We computed minimum direct gap, electron affinity and ionisation energy with r2SCAN+D4 in VASP for 7 films that contain oxygen, and the table gives the results. For the structures, we relied on a prior relaxation with PBE.

```
crystal	crystal structure	film	minimum direct gap (eV)	electron affinity (eV)	ionisation energy (eV)
CdO(110)	zinc blende	5.5 Å	1.067	4.676	5.74
SiO2(001)	P4_12_12	8.9 Å	4.193	4.302	8.47
Mg3ZnO4(11-20)	P3m1	4.9 Å	2.784	2.817	5.60
MgO(110)	zinc blende	9.8 Å	3.638	2.369	5.80
LaCuSO(100)	P4/nmm	8.0 Å	2.087	2.186	4.06
Al2O3(0001)	R-3c	8.8 Å	5.501	1.464	6.94
Li2SO4(100)	P2_1/c	8.1 Å	6.605	0.969	7.57
```

For the minimum direct gap, the extremes are Li2SO4(100) (6.605 eV) and CdO(110) (1.067 eV). On the whole, the ionisation energy follows the minimum direct gap: a crystal with a larger minimum direct gap usually has a higher ionisation energy. Look at Mg3ZnO4(11-20) and CdO(110) to see that the rule is not strict: Mg3ZnO4(11-20) has a larger minimum direct gap (2.784 eV against 1.067 eV), but a lower ionisation energy (5.60 eV against 5.74 eV).